# Electron affinity and ionisation energy of sheets that contain antimony

We look at 7 sheets that contain antimony. The table gives their electron affinity and ionisation energy. The values were calculated in VASP with r2SCAN. The structures used here come from an earlier relaxation with r2SCAN+rVV10.

```json
[
  {"crystal": "GeSnSb4Te8", "electron affinity (eV)": 4.2, "ionisation energy (eV)": 4.70},
  {"crystal": "SnSb2Te4", "electron affinity (eV)": 4.2, "ionisation energy (eV)": 4.75},
  {"crystal": "PbSb2Te4", "electron affinity (eV)": 4.2, "ionisation energy (eV)": 4.89},
  {"crystal": "SnBiSbTe4", "electron affinity (eV)": 4.3, "ionisation energy (eV)": 4.89},
  {"crystal": "Ge2Sb2Se5", "electron affinity (eV)": 4.6, "ionisation energy (eV)": 5.01},
  {"crystal": "Sb4Te3Se3", "electron affinity (eV)": 4.7, "ionisation energy (eV)": 5.04},
  {"crystal": "CoSbS3", "electron affinity (eV)": 5.1, "ionisation energy (eV)": 5.18}
]
```

- There is a trend. A higher ionisation energy tends to go with a larger electron affinity.
- CoSbS3 has the highest ionisation energy in the table, 5.18 eV. The lowest ionisation energy belongs to GeSnSb4Te8, with 4.70 eV.
- On average, the ionisation energy is 4.78 eV for the crystals that contain tin, of which there are 3. It is 5.03 eV for the rest.